Point defects in crystals that contain bismuth and their calculated distance to the site's neighbours and change in volume per atom

I ran SevenNet-l3i5 calculations in SevenNet 0.13.0 for 9 point defects in crystals that contain bismuth, and the table gives the resulting distance to the site's neighbours and change in volume per atom.

| crystal | crystal structure | defect | mean distance to neighbours (Å) | change in volume (%) |
|---|---|---|---|---|
| AlBiO3 | R3c | Si-doped, cell of 40 atoms | 1.8328 | −1.52 |
| La2BiO2 | I4/mmm | 10% Lu | 2.1902 | −1.69 |
| Ga4BiAs3 | Pmm2 | 16.7% Si | 2.4405 | −0.62 |
| CuBiSeO | P4/nmm | Co-doped, cell of 32 atoms | 2.6028 | −0.85 |
| NiBi | NiAs type | 12.5% Sb | 2.6352 | −1.46 |
| Pd9Sn2Bi | P4/mmm | Zn-doped, cell of 24 atoms | 2.8345 | −1.26 |
| PdBi2 | C2/m | 6.25% Sn | 2.8560 | −0.75 |
| CuBi2 | I4/mcm | Ni-doped, cell of 24 atoms | 2.9424 | −0.66 |
| Ba2Bi | I4/mmm | 25% Sn | 3.7748 | −0.12 |

There is a general tendency for the distance to the site's neighbours to be larger in crystals whose change in volume per atom is larger, with some departures. This does not hold for Ga4BiAs3 with 16.7% Si and Zn-doped Pd9Sn2Bi. Although the change in volume per atom of Ga4BiAs3 with 16.7% Si is larger (−0.62 % compared with −1.26 %), its distance to the site's neighbours is smaller (2.4405 Å compared with 2.8345 Å).